Calculations with PBE+D3(BJ) in Quantum ESPRESSO 7.5 supply the effective electron mass and mean nearest-neighbour distance of 7 sheets that contain selenium, and these values make up the table below.

| crystal | form | electron mass (mₑ) | mean nearest-neighbour distance (Å) |
|---|---|---|---|
| Bi2Te2Se | 2 layers | 0.08 | 3.052 |
| Bi2TeSe2 | 2 layers | 0.09 | 2.943 |
| In2TeSe | 2 layers | 0.14 | 2.753 |
| InSe | 2 layers | 0.16 | 2.681 |
| In2SeS | 2 layers | 0.17 | 2.596 |
| SnSeS | 2 layers | 0.34 | 2.644 |
| SnSe2 | 3 layers | 0.45 | 2.729 |

Of the crystals in the table, Bi2Te2Se has the largest mean nearest-neighbour distance, at 3.052 Å, and In2SeS the smallest, at 2.596 Å. A larger mean nearest-neighbour distance is generally accompanied by a smaller effective electron mass in this table. Consider, as a counterexample, SnSe2 and In2SeS. The mean nearest-neighbour distance is 2.729 Å for SnSe2 and 2.596 Å for In2SeS, whereas the effective electron mass is 0.45 mₑ and 0.17 mₑ, so the effective electron mass of SnSe2 is larger despite its larger mean nearest-neighbour distance.